For 12 crystals that contain carbon, the table gives the volume per atom, density and density of states near the Fermi level as calculated with vdW-DF-C09 in SIESTA.

```
crystal,structure,volume per atom (Å³),density (g/cm³),DOS within 0.2 eV of the Fermi level (states/eV per atom)
TaC,WC type,11.39,14.1,0.81
V2CN,P4/mmm,8.71,6.1,0.64
MoC,zinc blende,12.70,7.1,0.62
VBiC2,P3m1,15.68,7.5,0.48
CaFeCO2,P4/mmm,10.87,4.3,0.38
Ge2SnPb2C,P3m1,25.26,7.6,0.38
Ti5C2N3,R-3m,9.63,5.3,0.32
TaNbCN,P6_3mc,11.03,11.3,0.31
Zr5C2N3,R-3m,12.28,7.1,0.25
Zr4WC5,R-3m,12.23,8.3,0.24
ZrTiC2,Pmmn,11.45,5.9,0.15
WC,WC type,10.39,15.6,0.15
```

For these crystals, the density of states near the Fermi level does not follow the density in any clear way. Grouping the crystals helps here: the 3 that contain zirconium have a mean density of states near the Fermi level of 0.21 states/eV per atom, the rest a mean of 0.45 states/eV per atom.